This entry records volume per atom and maximum atomic spin moment of 7 crystals that contain nickel. The values were calculated with PBEsol, using VASP. The mean atomic mass was derived from the formula alone.

| crystal | volume per atom (Å³) | max. spin moment of an atom (μB) | mean atomic mass (u) |
|---|---|---|---|
| NiO (Cmcm) | 8.8 | 1.22 | 37.3 |
| CoNi2Cu (I-4m2) | 10.6 | 1.66 | 60.0 |
| Co8NiMo (P3m1) | 10.9 | 1.66 | 62.6 |
| MnFeNi9Pt (P4mm) | 11.0 | 3.21 | 69.5 |
| FeNi2Mo (Pmmm) | 11.7 | 2.25 | 67.3 |
| NiPt4 (I4/m) | 14.2 | 0.54 | 167.8 |
| CaCoNiSn2 (I-4m2) | 19.7 | 0.78 | 79.0 |

At the top of the range in volume per atom stood CaCoNiSn2 with 19.7 Å³, and at the bottom NiO with 8.8 Å³. A tendency showed between volume per atom and mean atomic mass: the two mostly rose together. Against this tendency, FeNi2Mo had a larger volume per atom than MnFeNi9Pt (11.7 Å³ and 11.0 Å³) but a lower mean atomic mass (67.3 u and 69.5 u).